# Films with (11-20) faces: minimum direct gap and ionisation energy

The table below lists the minimum direct gap and ionisation energy of 13 films with (11-20) faces, calculated with HSE06@PBE in GPAW. The geometries come from an earlier relaxation with PBE.

| crystal | crystal structure | film | minimum direct gap (eV) | ionisation energy (eV) |
|---|---|---|---|---|
| GeSn2Te2Se(11-20) | P3m1 | 8.7 Å | 1.1 | 4.93 |
| AlGa2AsP2(11-20) | P3m1 | 5.9 Å | 1.3 | 5.82 |
| GeSnTeSe(11-20) | R3m | 6.4 Å | 1.3 | 5.00 |
| Ga2CS(11-20) | R3m | 7.0 Å | 1.9 | 5.73 |
| Al2AsP(11-20) | R3m | 9.9 Å | 2.0 | 5.90 |
| ZnSiN2(11-20) | R3m | 7.7 Å | 2.5 | 6.49 |
| Cd2SeS(11-20) | P3m1 | 6.4 Å | 2.6 | 6.56 |
| Cd2TeSe(11-20) | P3m1 | 4.5 Å | 2.9 | 6.24 |
| Ga3AlN4(11-20) | P3m1 | 6.4 Å | 3.2 | 6.75 |
| MgZn3O4(11-20) | P3m1 | 8.2 Å | 3.4 | 7.34 |
| ZnBeO2(11-20) | P3m1 | 5.9 Å | 4.3 | 7.61 |
| LaLu2YO6(11-20) | – | 8 Å, Y at the surface | 4.4 | 5.72 |
| BN(11-20) | wurtzite | 10.2 Å | 5.8 | 7.61 |

The 3 crystals that contain tellurium have a mean ionisation energy of 5.39 eV, compared with 6.55 eV for the others. If the crystals are compared in pairs, the one with the larger minimum direct gap usually also has the higher ionisation energy. The trend does not hold everywhere. Compare LaLu2YO6(11-20) and ZnSiN2(11-20), with a minimum direct gap of 4.4 eV and 2.5 eV respectively. Although LaLu2YO6(11-20) has the larger minimum direct gap, its ionisation energy of 5.72 eV is lower than the 6.49 eV found for ZnSiN2(11-20).